## Formation energy, Young's modulus and mean nearest-neighbour distance across crystals that contain indium

Take 13 crystals that contain indium. Their formation energy, Young's modulus and mean nearest-neighbour distance were worked out with SevenNet-0 in SevenNet 0.13.0, and that is what the table shows.

<table>
<tr><th>crystal</th><th>formation energy (eV/atom)</th><th>Young's modulus (GPa)</th><th>mean nearest-neighbour distance (Å)</th></tr>
<tr><td>YSc2InN4 (C2/m)</td><td>-1.348</td><td>223</td><td>2.28</td></tr>
<tr><td>ScIn3O6 (R32)</td><td>-2.076</td><td>152</td><td>2.13</td></tr>
<tr><td>La2AlInO6 (R-3)</td><td>-2.899</td><td>135</td><td>2.05</td></tr>
<tr><td>TiInO3 (R3c)</td><td>-2.228</td><td>131</td><td>2.01</td></tr>
<tr><td>In2SiGeO7 (Cm)</td><td>-1.973</td><td>129</td><td>1.77</td></tr>
<tr><td>ScZn4InO7 (P6_3/mmc)</td><td>-1.863</td><td>120</td><td>2.01</td></tr>
<tr><td>Hf9Ta3In10 (C2/m)</td><td>-0.064</td><td>87</td><td>2.94</td></tr>
<tr><td>Na5In3O4 (I4/mmm)</td><td>-0.993</td><td>48</td><td>2.30</td></tr>
<tr><td>InCuSeS (P-4)</td><td>-0.466</td><td>45</td><td>2.41</td></tr>
<tr><td>In3Sb2P (I-4m2)</td><td>-0.113</td><td>34</td><td>2.74</td></tr>
<tr><td>In4CdSb4S (R3m)</td><td>-0.204</td><td>31</td><td>2.77</td></tr>
<tr><td>In2BAs2P (I-4m2)</td><td>0.033</td><td>31</td><td>2.34</td></tr>
<tr><td>In8Cu2AgAu (P422)</td><td>-0.044</td><td>10</td><td>2.88</td></tr>
</table>

Looking across the table, a higher Young's modulus tends to come with a lower formation energy. The tendency does not hold for every pair. YSc2InN4 has the higher Young's modulus (223 GPa against 131 GPa for TiInO3), yet its formation energy of -1.348 eV/atom is higher than that of TiInO3, at -2.228 eV/atom.